**Calculated density of states near the Fermi level and Poisson's ratio of crystals that contain gallium**

The table lists the density of states near the Fermi level and Poisson's ratio of 9 crystals that contain gallium. All values were calculated with LDA in CP2K 2026.2.

<table>
<tr><th>crystal</th><th>DOS within 0.2 eV of the Fermi level (states/eV per atom)</th><th>Poisson's ratio</th></tr>
<tr><td>GaTe (P6_3/mmc)</td><td>0.0</td><td>0.24</td></tr>
<tr><td>GaIn2BiP2 (P3m1)</td><td>0.0</td><td>0.29</td></tr>
<tr><td>Al2GaBiAs2 (P3m1)</td><td>0.0</td><td>0.26</td></tr>
<tr><td>Ga3InAsN3 (Cm)</td><td>0.1</td><td>0.30</td></tr>
<tr><td>GaInBi2 (P-4m2)</td><td>0.1</td><td>0.31</td></tr>
<tr><td>GaInS2 (P4/mmm)</td><td>0.4</td><td>0.33</td></tr>
<tr><td>AlGaO3 (cubic perovskite)</td><td>0.4</td><td>0.32</td></tr>
<tr><td>GaAs (NiAs type)</td><td>0.4</td><td>0.38</td></tr>
<tr><td>Cr3GaP (Pm-3m)</td><td>0.8</td><td>0.31</td></tr>
</table>

- Crystals with a higher Poisson's ratio mostly have a higher density of states near the Fermi level as well.
- Not every pair follows the trend. Take GaInS2 and Cr3GaP, with a Poisson's ratio of 0.33 and 0.31. The density of states near the Fermi level values are 0.4 states/eV per atom and 0.8 states/eV per atom. So the density of states near the Fermi level of GaInS2 is lower, against the trend.
- Of all the crystals, GaAs has the highest Poisson's ratio. It is 0.38. At the other end stands GaTe, with 0.24.